The 10 crystals of space group P6_3mc in the following table are characterised by their maximum atomic spin moment, volume per atom and formation energy, each value being the result of a calculation with PBE+U in VASP 6.6.1.

| crystal | max. spin moment of an atom (μB) | volume per atom (Å³) | formation energy (eV/atom) |
|---|---|---|---|
| Na6MnO4 | 4.47 | 14.2 | -1.559 |
| K6MnO4 | 4.50 | 19.9 | -1.446 |
| CsCrSe2O6 | 2.94 | 18.5 | -1.731 |
| Li2NbNi3O8 | 1.40 | 10.3 | -1.798 |
| Tl6FeO4 | 4.16 | 27.3 | -0.876 |
| Cs6MnO4 | 4.49 | 29.3 | -1.320 |
| Fe2Ni3GeO8 | 4.20 | 10.5 | -1.553 |
| Ba3Fe2WO9 | 4.22 | 14.1 | -2.587 |
| Rb6MnO4 | 4.51 | 23.1 | -1.346 |
| Li2Ti3VO8 | 2.50 | 10.7 | -3.087 |

The formation energies range from -3.087 eV/atom for Li2Ti3VO8 up to -0.876 eV/atom for Tl6FeO4. Comparing the formation energy with the volume per atom, one finds that the two mostly rise together, a higher formation energy going with a larger volume per atom in most of the table. The tendency does not hold everywhere. Compared with Li2Ti3VO8, Li2NbNi3O8 has the higher formation energy (-1.798 eV/atom against -3.087 eV/atom) but a volume per atom that is smaller, 10.3 Å³ against 10.7 Å³. The tendency is broken as well by Fe2Ni3GeO8 and CsCrSe2O6. Of the two, Fe2Ni3GeO8 has the higher formation energy (-1.553 eV/atom against -1.731 eV/atom), whereas its volume per atom is smaller: 10.5 Å³ for Fe2Ni3GeO8 and 18.5 Å³ for CsCrSe2O6.